The table lists the defect formation energy, density of states near the Fermi level and outward shift of the neighbours of 9 point defects in crystals that contain titanium. All values were calculated with PBEsol in Quantum ESPRESSO 7.5.

\begin{tabular}{lrrrrr}
\hline
crystal & crystal structure & defect & defect formation energy (eV) & DOS within 0.4 eV of the Fermi level (states/eV per atom) & mean outward shift of neighbours (Å) \\
\hline
Ti5V3Si8 & Cmmm & Ti vacancy (site 1 of 3), cell of 31 atoms & 1.69 & 0.7 & -0.050 \\
TiMoC & P3m1 & C vacancy, cell of 26 atoms & 2.33 & 0.7 & 0.050 \\
TiWSi2 & Pmm2 & W vacancy, cell of 31 atoms & 1.81 & 0.5 & -0.041 \\
ZrTi2N3 & P-3m1 & N vacancy (next to 6 Ti), cell of 23 atoms & 2.97 & 0.4 & 0.073 \\
TiN & Immm & N vacancy, +1\% biaxial strain in the (110) plane, cell of 31 atoms & 2.92 & 0.4 & 0.098 \\
Zr2Ti2CN3 & R3m & N vacancy (site 2 of 3), cell of 31 atoms & 3.14 & 0.3 & 0.070 \\
ZrTiN2 & P-6m2 & Ti vacancy, cell of 35 atoms & 5.11 & 0.3 & 0.115 \\
TiNbPb2O6 & P4/mmm & Ti-on-Pb antisite, cell of 30 atoms & -1.14 & 0.3 & -0.017 \\
TiTaWN3 & P3m1 & W-on-Ti antisite, cell of 24 atoms & 2.40 & 0.2 & -0.011 \\
\hline
\end{tabular}

Among these crystals, the outward shift of the neighbours is largest for the Ti vacancy in ZrTiN2 (0.115 Å). It is smallest for the Ti vacancy in Ti5V3Si8 (-0.050 Å). In most cases, the crystal with the larger outward shift of the neighbours also has the higher defect formation energy.

The N vacancy in TiN and the N vacancy in Zr2Ti2CN3 form an exception. The N vacancy in TiN has the larger outward shift of the neighbours of the two, with 0.098 Å against 0.070 Å. Its defect formation energy, however, is lower, with 2.92 eV against 3.14 eV. The 5 crystals that contain nitrogen have a mean outward shift of the neighbours of 0.069 Å. The remaining crystals have a mean of -0.015 Å.

The defect energies are for neutral defects. The atoms involved are exchanged with the pure elements.